Calculated values of density of states near the Fermi level, band gap and energy above the bulk are given below for 6 sheets that contain tin. All were obtained with r2SCAN+rVV10 using VASP 6.6.1.

| crystal | form | DOS within 0.2 eV of the Fermi level (states/eV per atom) | band gap (eV) | energy above the bulk (J/m²) |
|---|---|---|---|---|
| CuSn3O4 | single layer | 0.09 | 0.0 | 0.39 |
| ZrSnSe4 | 4 layers | 0.15 | 0.0 | 0.30 |
| Si4Ge2SnC3 | single layer | 0.15 | 0.0 | 0.34 |
| VSn2Se5S | 2 layers | 0.28 | 0.0 | 0.31 |
| MoSnSe2S2 | single layer | 0.30 | 0.0 | 0.37 |
| Ti2MoSn2Se10 | single layer | 0.43 | 0.0 | 0.32 |

For these crystals, the energy above the bulk cannot be judged from the density of states near the Fermi level, as no clear trend is seen.